# Films with (010) faces: surface energy and mean nearest-neighbour distance

Calculations with SevenNet-l3i5+D3(BJ) in SevenNet provided the surface energy and mean nearest-neighbour distance of the 11 films with (010) faces in the table.

```
crystal          crystal structure    film  surface energy (J/m²)  mean nearest-neighbour distance (Å)
ZnCd3Te4(010)                   Cm   6.8 Å                   0.34                                2.722
Mg2ZnHgSe4(010)                 Cm   4.2 Å                   0.44                                2.475
Zn2SeS(010)                 Pmc2_1  13.4 Å                   0.56                                2.350
YF3(010)                      Pnma   3.5 Å                   0.59                                2.221
Ga3InAs4(010)                   Cm   4.1 Å                   0.62                                2.432
AlIn2AsP2(010)                  Cm   8.2 Å                   0.84                                2.435
YTaO4(010)                    P2/c   5.5 Å                   0.85                                1.955
YTaPb2O6(010)                 Amm2   9.3 Å                   0.91                                2.070
AlInCu2O4(010)                C2/m   6.0 Å                   1.04                                1.864
ZrO2(010)                   Pca2_1   5.1 Å                   1.78                                2.035
MgZnO2(010)                   Cmmm   3.9 Å                   3.25                                1.949
```

- Crystals with a higher surface energy tend to have a smaller mean nearest-neighbour distance, although not without exception.
- An exception is AlIn2AsP2(010): its surface energy is higher than that of Zn2SeS(010) (0.84 J/m² against 0.56 J/m²), yet its mean nearest-neighbour distance is larger (2.435 Å against 2.350 Å).
- Among the listed crystals, the surface energy is highest for MgZnO2(010) (3.25 J/m²) and lowest for ZnCd3Te4(010) (0.34 J/m²).